Comparing band gap and volume per atom among crystals that contain sodium

The following table gives calculated values for the band gap and volume per atom of 7 crystals that contain sodium. The calculations were carried out in VASP with r2SCAN.

```
crystal              band gap (eV)  volume per atom (Å³)
Na4TaSb3O12 (P-1)              2.8                11.392
Na3Li2ReO6 (C2)                2.5                10.617
KNa2BN2 (I4/mmm)               2.5                15.101
Na2LiSb (Heusler)              1.1                24.232
NaPt2 (cubic Laves)            0.0                17.643
Na5In3O4 (Pmm2)                0.0                17.813
NaLi2Hg (Heusler)              0.0                19.928
```

When we compare band gap and volume per atom, we find that they tend to move in opposite directions: a larger band gap mostly goes with a smaller volume per atom. Not every crystal fits this picture. For Na2LiSb the band gap is 1.1 eV, which is larger than the 0.0 eV of NaPt2, but for NaPt2 the volume per atom is 17.643 Å³, and that of Na2LiSb, 24.232 Å³, is larger. If we separate the 3 crystals that contain oxygen from the rest, we find an average volume per atom of 13.274 Å³ for this group and 19.226 Å³ for the remaining crystals. Among these crystals, the volume per atom is largest for Na2LiSb and smallest for Na3Li2ReO6, with values of 24.232 Å³ and 10.617 Å³ respectively.